**Crystals that contain rubidium: calculated band gap, longitudinal speed of sound, Young's modulus and Debye temperature**

We calculate the band gap, longitudinal speed of sound, Young's modulus and Debye temperature of 10 crystals that contain rubidium with PBEsol, using VASP 6.6.1, and collect the results in the table below.

```json
[
  {"crystal": "RbBiO3 (cubic perovskite)", "band gap (eV)": 0.0, "longitudinal speed of sound (km/s)": 5.1, "Young's modulus (GPa)": 173, "elastic Debye temperature (K)": 413.75},
  {"crystal": "RbNaS3 (Cmc2_1)", "band gap (eV)": 1.2, "longitudinal speed of sound (km/s)": 3.5, "Young's modulus (GPa)": 24, "elastic Debye temperature (K)": 215.44},
  {"crystal": "Rb4PdPtC4 (C2/m)", "band gap (eV)": 1.3, "longitudinal speed of sound (km/s)": 3.6, "Young's modulus (GPa)": 43, "elastic Debye temperature (K)": 215.75},
  {"crystal": "RbNbO3 (cubic perovskite)", "band gap (eV)": 1.4, "longitudinal speed of sound (km/s)": 7.8, "Young's modulus (GPa)": 304, "elastic Debye temperature (K)": 648.25},
  {"crystal": "RbO (Immm)", "band gap (eV)": 1.8, "longitudinal speed of sound (km/s)": 3.4, "Young's modulus (GPa)": 29, "elastic Debye temperature (K)": 202.10},
  {"crystal": "CsRbLiInCl6 (F-43m)", "band gap (eV)": 2.9, "longitudinal speed of sound (km/s)": 3.5, "Young's modulus (GPa)": 34, "elastic Debye temperature (K)": 217.34},
  {"crystal": "RbI (rock salt)", "band gap (eV)": 3.8, "longitudinal speed of sound (km/s)": 2.2, "Young's modulus (GPa)": 14, "elastic Debye temperature (K)": 110.03},
  {"crystal": "Rb4I3Cl (Pm-3m)", "band gap (eV)": 3.9, "longitudinal speed of sound (km/s)": 2.4, "Young's modulus (GPa)": 15, "elastic Debye temperature (K)": 120.32},
  {"crystal": "Rb4Br3F (Pm-3m)", "band gap (eV)": 4.0, "longitudinal speed of sound (km/s)": 2.7, "Young's modulus (GPa)": 20, "elastic Debye temperature (K)": 150.85},
  {"crystal": "Rb2BrCl (P4/mmm)", "band gap (eV)": 4.5, "longitudinal speed of sound (km/s)": 2.8, "Young's modulus (GPa)": 19, "elastic Debye temperature (K)": 153.53}
]
```

The band gap is largest for Rb2BrCl, at 4.5 eV, and smallest for RbBiO3, at 0.0 eV. As the band gap rises, the longitudinal speed of sound tends to fall. The tendency breaks for Rb2BrCl and RbI. With 4.5 eV against 3.8 eV, the band gap of Rb2BrCl is larger, yet its longitudinal speed of sound (2.8 km/s) is higher than that of RbI (2.2 km/s). The mean band gap is 1.1 eV for the 3 crystals that contain oxygen and 3.1 eV for the rest.